We calculated the work function and density of states near the Fermi level of 12 films with (100) faces with r2SCAN, using GPAW, and collect the values below. All crystals entered the calculations in structures previously relaxed with PBEsol.

| crystal | crystal structure | film | work function (eV) | DOS within 0.2 eV of the Fermi level (states/eV per atom) |
|---|---|---|---|---|
| TiSiGe(100) | C2/m | 20.6 Å | 4.2 | 0.30 |
| ZrCuSiAs(100) | P4/nmm | 9.1 Å | 4.5 | 0.37 |
| BaMgAlGe2(100) | – | 9 Å, Al at the surface | 3.3 | 0.38 |
| WMoSi4(100) | Cmmm | 9.1 Å | 4.2 | 0.39 |
| Ti2Si3Ge(100) | C2 | 8.4 Å | 4.2 | 0.42 |
| TaMoC2(100) | Imm2 | 5.9 Å | 4.1 | 0.49 |
| CoPdGe2(100) | Pmn2_1 | 8.5 Å | 4.6 | 0.56 |
| WSiGe(100) | Ibam | 8.0 Å | 4.6 | 0.58 |
| AgIrGe2(100) | Pmn2_1 | 3.7 Å | 5.0 | 0.60 |
| Ti2SiGe(100) | C2/m | 8.7 Å | 3.7 | 0.66 |
| Ca3Au(100) | Pnma | 7.8 Å | 2.5 | 0.69 |
| Sc3Pb(100) | I4/mmm | 6.5 Å | 3.5 | 1.46 |

The density of states near the Fermi level and the work function show no clear relation in this table. At the top of the density of states near the Fermi level range stands Sc3Pb(100) with 1.46 states/eV per atom. At the bottom stands TiSiGe(100) with 0.30 states/eV per atom.